For 17 point defects in crystals that contain molybdenum I calculated the density of states near the Fermi level and substitution energy with r2SCAN, using VASP, and the following table sets out the results.

\begin{tabular}{lrrrr}
\hline
crystal & crystal structure & defect & DOS within 0.4 eV of the Fermi level (states/eV per atom) & substitution energy (eV) \\
\hline
TiNb2MoN4 & P-6m2 & Bi-doped, cell of 32 atoms & 0.51 & 6.616 \\
Ta2WMoP4 & Amm2 & Te-doped, cell of 24 atoms & 0.33 & 3.188 \\
W3MoN4 & P-6m2 & F-doped, cell of 24 atoms & 0.41 & 0.909 \\
WMoSi2Ge2 & Cmmm & Sb-doped, cell of 36 atoms & 0.16 & 1.600 \\
ZrMo2 & cubic Laves & Ta-doped, cell of 24 atoms & 0.55 & 0.500 \\
MoP & WC type & Hf-doped, cell of 36 atoms & 0.41 & -0.759 \\
Mo5Si3 & I4/mcm & Ge-doped, cell of 48 atoms & 0.61 & 0.973 \\
TaWMoP3 & P3m1 & C-doped, cell of 24 atoms & 0.37 & 1.739 \\
WMoN2 & Pmc2\_1 & Nb-doped, cell of 32 atoms & 0.36 & -1.302 \\
TiAl4Mo & Amm2 & Zn-doped, cell of 36 atoms & 0.55 & 0.303 \\
VMoN2 & P-6m2 & Ta-doped, cell of 36 atoms & 0.45 & 0.391 \\
MoN & P6\_3/mmc & Ge-doped, cell of 32 atoms & 0.39 & 3.223 \\
TiMoC2 & R-3m & V-doped, cell of 28 atoms & 0.34 & -1.038 \\
TiAl6Mo & C2/m & Sn-doped, cell of 24 atoms & 0.30 & 1.349 \\
MoP2 & Cmc2\_1 & Zr-doped, cell of 36 atoms & 0.20 & -0.517 \\
MoSiAs & P4/nmm & Al-doped, cell of 24 atoms & 0.49 & -0.326 \\
Al8Mo3 & C2/m & Ge-doped, cell of 33 atoms & 0.19 & 0.860 \\
\hline
\end{tabular}

Here density of states near the Fermi level and substitution energy do not follow each other in any obvious way.

The defect energies refer to neutral defects, with atoms taken from or given to the pure elements.